For 12 phosphorus-doped crystals that contain tellurium, the change in volume per atom, substitution energy and maximum gap near the Fermi level given in the table were obtained from r2SCAN calculations performed with the unnamed plane-wave code.

```
crystal      crystal structure                     defect  change in volume (%)  substitution energy (eV)  max. gap near the Fermi level (eV)
AgInTe2                  I-42d  P-doped, cell of 32 atoms                 -2.41                     1.174                               0.556
MgHgTeSe                   R3m  P-doped, cell of 28 atoms                 -1.26                     1.994                               0.801
AlAgTe2                  I-42d  P-doped, cell of 32 atoms                 -2.34                     1.116                               1.720
CuPb2TeO6                 I4/m  P-doped, cell of 50 atoms                  4.61                     4.595                               0.372
Ga2Ag2Te3S                  C2  P-doped, cell of 32 atoms                 -2.46                     1.014                               0.741
ZnTe               zinc blende  P-doped, cell of 32 atoms                  1.32                     3.926                               1.157
Ga4SnSb2Te               I-42m  P-doped, cell of 32 atoms                 -2.77                     0.393                               0.469
Al2CuAgTe4                 I-4  P-doped, cell of 32 atoms                 -2.24                     0.831                               1.612
Cd5Hg2Te6Se               Imm2  P-doped, cell of 28 atoms                 -2.56                     1.531                               0.562
GeSb2Te4                   R3m  P-doped, cell of 28 atoms                 -3.36                     0.720                               0.254
TaCu3Te4                 P-43m  P-doped, cell of 32 atoms                 -1.32                     0.893                               1.196
Cu2GeTeS2                 Imm2  P-doped, cell of 30 atoms                 -0.03                     1.016                               0.291
```

Of all entries, P-doped AlAgTe2 shows the largest maximum gap near the Fermi level, 1.720 eV, and P-doped GeSb2Te4 the smallest, 0.254 eV. The data do not reveal a clear dependence of the maximum gap near the Fermi level on the change in volume per atom. Averaged over the 4 crystals that contain silver, the maximum gap near the Fermi level is 1.157 eV, compared with 0.638 eV for the others. We treat the defects as neutral and give their energies for the exchange of atoms with the pure elements.